For 11 crystals of space group I-4m2 that contain selenium, density, formation energy and band gap were calculated with PBE in VASP and are tabulated below. Volumes from PBE are usually slightly larger than measured, making densities slightly too low.

```
crystal      density (g/cm³)  formation energy (eV/atom)  band gap (eV)
Hg5TeSe4                 7.5                     −0.1895          0.000
Cd3Hg2Te4Se              6.3                     −0.3600          0.000
CdPb4Se5                 5.8                     −0.4211          0.782
ZnPb2Se2S                5.6                     −0.4293          0.832
Sn4TeSeS2                5.6                     −0.3359          0.000
Cd5TeSe4                 5.4                     −0.5822          0.366
Zn5TeSe4                 5.2                     −0.6450          0.910
ScGaGeSe4                5.1                     −0.6966          0.000
MgCd2Se3                 4.7                     −0.8295          1.075
RbCd2AsSe                4.4                     −0.4606          0.000
Mg4CdSe5                 3.7                     −1.1261          1.944
```

Formation energy and band gap tend to move in opposite directions across the table. One departure: CdPb4Se5 exceeds ScGaGeSe4 in formation energy (−0.4211 eV/atom against −0.6966 eV/atom), while its band gap of 0.782 eV is larger than the 0.000 eV of ScGaGeSe4. Replacing one element by its heavier group neighbours lowers the band gap each time: Zn5TeSe4 0.910 eV, Cd5TeSe4 0.366 eV, Hg5TeSe4 0.000 eV.